I ran PET-MAD-S 1.6 calculations in UPET for 14 crystals that contain titanium, and the table gives the resulting volume per atom and density. The mean atomic mass requires no calculation beyond the formula itself.

| crystal | mean atomic mass (u) | volume per atom (Å³) | density (g/cm³) |
|---|---|---|---|
| Hf3TiCN3 (R3m) | 79.7 | 11.35 | 11.657 |
| TiAlWC (P6_3mc) | 67.7 | 13.38 | 8.401 |
| ZrTiMo2N4 (Pmm2) | 48.4 | 10.27 | 7.824 |
| TiNb3CN3 (R3m) | 47.6 | 10.68 | 7.397 |
| TiSe (Pnma) | 63.4 | 17.51 | 6.015 |
| TiAs (P6_3/mmc) | 61.4 | 17.31 | 5.891 |
| Ti2Ni (Fd-3m) | 51.5 | 14.81 | 5.771 |
| HfTiS4 (Pc) | 59.1 | 18.55 | 5.290 |
| Ti4AlSnC2 (P-6m2) | 45.1 | 14.41 | 5.202 |
| ZrTiSe4 (I-4m2) | 75.8 | 24.30 | 5.182 |
| ZrTiSi4 (Amm2) | 41.9 | 15.41 | 4.514 |
| Zr2HfTiS8 (C2/m) | 55.4 | 22.67 | 4.062 |
| Ti3AlSi (Pm-3m) | 39.7 | 19.32 | 3.415 |
| Cs2TiCl6 (Fm-3m) | 58.5 | 30.39 | 3.196 |

- Of the crystals listed, Cs2TiCl6 has the largest volume per atom, at 30.39 Å³, while ZrTiMo2N4 has the smallest, at 10.27 Å³.
- There is a general tendency for the volume per atom to be smaller in crystals whose density is higher, with some departures.
- Compare TiSe with Ti4AlSnC2. The density is 6.015 g/cm³ for TiSe and 5.202 g/cm³ for Ti4AlSnC2, so it is higher for TiSe, yet the volume per atom of TiSe, 17.51 Å³, is larger than the 14.41 Å³ of Ti4AlSnC2.
- The comparison is explained by the mean atomic masses. Those of TiSe and Ti4AlSnC2 are 63.4 u and 45.1 u, respectively, so the heavier atoms of TiSe give it the higher density even though its volume per atom is larger, density being mass per atom over volume per atom.
- A mean volume per atom of 10.77 Å³ is found for the 3 crystals that contain nitrogen, compared with 18.91 Å³ for the remainder.
- Ti4AlSnC2 and ZrTiSe4 are practically equal in density (5.202 g/cm³, 5.182 g/cm³) yet differ clearly in volume per atom (14.41 Å³, 24.30 Å³).